Computed values for crystals of space group I4_1/amd: longitudinal speed of sound, Poisson's ratio and density of states near the Fermi level

This table gives 9 crystals of space group I4_1/amd and their longitudinal speed of sound, Poisson's ratio and density of states near the Fermi level. All values come from PBEsol calculations run in the unnamed plane-wave code.

```
crystal,longitudinal speed of sound (km/s),Poisson's ratio,DOS within 0.2 eV of the Fermi level (states/eV per atom)
Ge,4.5,0.28,0.39
ThSi2,4.8,0.30,0.72
TaB2,7.0,0.22,0.30
NbO2,7.5,0.28,0.25
Sc2N,7.8,0.23,0.98
MoB2,8.6,0.27,0.42
MnB,8.6,0.22,0.72
TiNbC2,9.5,0.20,0.29
TiB,10.2,0.15,0.56
```

The longitudinal speed of sound ranges from 4.5 km/s for Ge to 10.2 km/s for TiB. Crystals with a higher longitudinal speed of sound mostly have a lower Poisson's ratio. The tendency does not hold for MoB2 and TaB2. The longitudinal speed of sound of MoB2 is higher: 8.6 km/s against 7.0 km/s. But its Poisson's ratio is higher: 0.27 against 0.22. Averaged over the 4 crystals that contain boron, the longitudinal speed of sound is 8.6 km/s. Averaged over the others, it is 6.8 km/s.